## Calculated maximum atomic spin moments for crystals that contain silicon

Here are 11 crystals that contain silicon with their maximum atomic spin moments. The values come from PW91 calculations run in SIESTA. Structures: relaxed earlier with PBE, then used as they were. Mean atomic mass is listed for reference. It follows from the formula.

| crystal | structure | mean atomic mass (u) | max. spin moment of an atom (μB) |
|---|---|---|---|
| V6AuSi | Pm-3 | 66.34 | 0.000 |
| V6NiSi | Pm-3 | 49.05 | 0.002 |
| Co3RuSi3Ge | R3 | 54.34 | 0.307 |
| La2MnCoSi2 | P-4m2 | 74.64 | 1.220 |
| TaFe6Si6 | P6/mmm | 52.66 | 1.287 |
| TiFe6Si6 | P6/mmm | 42.42 | 1.312 |
| HfFe6Si6 | P6/mmm | 52.47 | 1.317 |
| ZrFe6Si6 | P6/mmm | 45.75 | 1.345 |
| La2NiSiO6 | P-1 | 46.06 | 1.564 |
| La2FeSiO6 | P-1 | 45.77 | 3.477 |
| La2MnSiO6 | P-1 | 45.68 | 4.354 |

The maximum atomic spin moment runs from 0.000 μB for V6AuSi up to 4.354 μB for La2MnSiO6. Crystals with a higher mean atomic mass mostly have a smaller maximum atomic spin moment, though not in every case. Compare La2NiSiO6 and TiFe6Si6: La2NiSiO6 has a mean atomic mass of 46.06 u and TiFe6Si6 one of 42.42 u, so La2NiSiO6 has the higher mean atomic mass. Its maximum atomic spin moment is larger, though: 1.564 μB for La2NiSiO6, 1.312 μB for TiFe6Si6. The series TiFe6Si6 1.312 μB, ZrFe6Si6 1.345 μB, HfFe6Si6 1.317 μB swaps one element for the next one down the group, but the maximum atomic spin moment follows no steady trend.